## Crystals of space group F-43m: calculated band gap and formation energy

Using r2SCAN+rVV10 in the unnamed plane-wave code, we computed the band gap and formation energy of 10 crystals of space group F-43m. The table summarizes what came out.

| crystal | band gap (eV) | formation energy (eV/atom) |
|---|---|---|
| TiZn4SiO8 | 3.267 | -2.283 |
| BeSO4 | 6.574 | -1.936 |
| TiAlCuPt | 0.000 | -0.766 |
| TiNi5 | 0.000 | -0.199 |
| SrCaZrSnO6 | 4.747 | -3.021 |
| HfNi5 | 0.000 | -0.307 |
| ZnSO4 | 5.235 | -1.491 |
| TiAlCuRh | 0.000 | -0.668 |
| BaSrZrSnO6 | 5.140 | -3.113 |
| ZrNi5 | 0.000 | -0.291 |

- In most rows, a larger band gap is paired with a lower formation energy. Treat this as a tendency, not a rule.
- BeSO4 and SrCaZrSnO6 go against this tendency. The band gap of BeSO4 (6.574 eV) is larger than that of SrCaZrSnO6 (4.747 eV), yet its formation energy (-1.936 eV/atom) is higher than the formation energy of SrCaZrSnO6 (-3.021 eV/atom).
- A second exception is ZnSO4, which has a larger band gap than TiZn4SiO8 (5.235 eV against 3.267 eV), yet its formation energy is higher than that of TiZn4SiO8 (-1.491 eV/atom against -2.283 eV/atom).
- Although the band gap of ZnSO4 (5.235 eV) almost matches that of BaSrZrSnO6 (5.140 eV), the formation energy does not: -1.491 eV/atom against -3.113 eV/atom.

The calculations cover structures regardless of whether they can be made. Some of these crystals exist only on paper.